### Calculated bulk modulus, Poisson's ratio, shear modulus and transverse speed of sound: crystals of two elements

For 6 crystals of two elements, we calculated the bulk modulus, Poisson's ratio, shear modulus and transverse speed of sound with SOGGA11, using VASP. The results are collected in the table.

| crystal | bulk modulus (GPa) | Poisson's ratio | shear modulus (GPa) | transverse speed of sound (km/s) |
|---|---|---|---|---|
| HfN (rock salt) | 283.15 | 0.2269 | 189 | 3.697 |
| HfN (NiAs type) | 277.17 | 0.2343 | 179 | 3.602 |
| CoSi2 (fluorite) | 160.44 | 0.3374 | 59 | 3.467 |
| TaN (rock salt) | 349.53 | 0.3204 | 143 | 3.062 |
| ThBi (NiAs type) | 70.26 | 0.3268 | 28 | 1.594 |
| ThBi (CsCl type) | 81.43 | 0.3622 | 25 | 1.391 |

The transverse speed of sound ranges from 1.391 km/s for ThBi (CsCl type) to 3.697 km/s for HfN (rock salt). Crystals with a higher transverse speed of sound tend to have a higher shear modulus as well. CoSi2 and TaN go against this tendency. The transverse speed of sound is 3.467 km/s for CoSi2 and 3.062 km/s for TaN, so it is higher for CoSi2, but the shear modulus of CoSi2 is lower: 59 GPa compared with 143 GPa.